Films that contain nickel: density of states near the Fermi level and work function from calculation

Using VASP at the LDA level, the density of states near the Fermi level and work function were worked out for 14 films that contain nickel, as the table shows. The calculations started from structures that had already been relaxed with r2SCAN.

```
crystal,crystal structure,film,DOS within 0.2 eV of the Fermi level (states/eV per atom),work function (eV)
InNi3(0001),P6_3/mmc,10.4 Å,1.38,5.0
Ni2Cu3(001),C2/m,11.8 Å,1.05,4.9
NiW(110),P4/mmm,9.3 Å,0.97,4.7
Ni3Si(311),Cu3Au type,7.3 Å,0.92,5.0
TiNiSiGe(100),Pmn2_1,5.8 Å,0.82,4.7
CaNiGe(100),P4/nmm,10.3 Å,0.82,3.5
NiPdGe2(100),Pmn2_1,3.5 Å,0.65,5.0
NiCu2Ag(100),I-4m2,3.7 Å,0.64,5.0
TiNiGe2(100),Pmn2_1,7.7 Å,0.63,4.6
LuNi2B2C(100),I4/mmm,6.9 Å,0.52,4.6
NiCuSb2(11-20),P-3m1,8.1 Å,0.44,4.8
BeNi(110),CsCl type,9.1 Å,0.42,5.4
CoNiSiGe(010),Pmc2_1,17.5 Å,0.35,4.6
NiSi2(311),fluorite,19.5 Å,0.27,5.1
```

No crystal in the table exceeded the density of states near the Fermi level of InNi3(0001), which came to 1.38 states/eV per atom, and none fell below the 0.27 states/eV per atom of NiSi2(311). Knowing the work function of a crystal here said little about its density of states near the Fermi level.